### Table of mean nearest-neighbour distance, surface energy, work function and density of states near the Fermi level: films with (100) faces that contain niobium

The table collects calculated mean nearest-neighbour distance, surface energy, work function and density of states near the Fermi level for 8 films with (100) faces that contain niobium. The method was PBEsol, and the program VASP.

| crystal | crystal structure | film | mean nearest-neighbour distance (Å) | surface energy (J/m²) | work function (eV) | DOS within 0.2 eV of the Fermi level (states/eV per atom) |
|---|---|---|---|---|---|---|
| Ta5Nb(100) | P2/m | 5.7 Å | 2.663 | 2.9 | 3.752 | 1.130 |
| TaNbAsP(100) | Imm2 | 5.0 Å | 2.474 | 2.7 | 4.708 | 0.723 |
| Nb3V(100) | Pmma | 9.6 Å | 2.622 | 2.5 | 3.707 | 1.097 |
| NbWSi4(100) | C2/m | 4.0 Å | 2.512 | 2.4 | 4.394 | 0.864 |
| TiNbSi4(100) | Pmma | 7.1 Å | 2.463 | 1.7 | 4.521 | 0.451 |
| Nb3MoCN2(100) | I4mm | 10.9 Å | 2.094 | 1.7 | 3.632 | 0.568 |
| NbFeO4(100) | Cmmm | 13.0 Å | 1.905 | 1.0 | 5.897 | 0.467 |
| NbS2(100) | rutile | 15.0 Å | 2.374 | 0.6 | 5.499 | 0.621 |

The surface energy ranges from 0.6 J/m² for NbS2(100) to 2.9 J/m² for Ta5Nb(100). There is a tendency for surface energy and mean nearest-neighbour distance to go together: a higher surface energy generally comes with a larger mean nearest-neighbour distance. Not every pair fits, however. For TaNbAsP(100) and Nb3V(100) the surface energy is 2.7 J/m² and 2.5 J/m², and the mean nearest-neighbour distance is 2.474 Å and 2.622 Å, so the higher surface energy here goes with the smaller mean nearest-neighbour distance.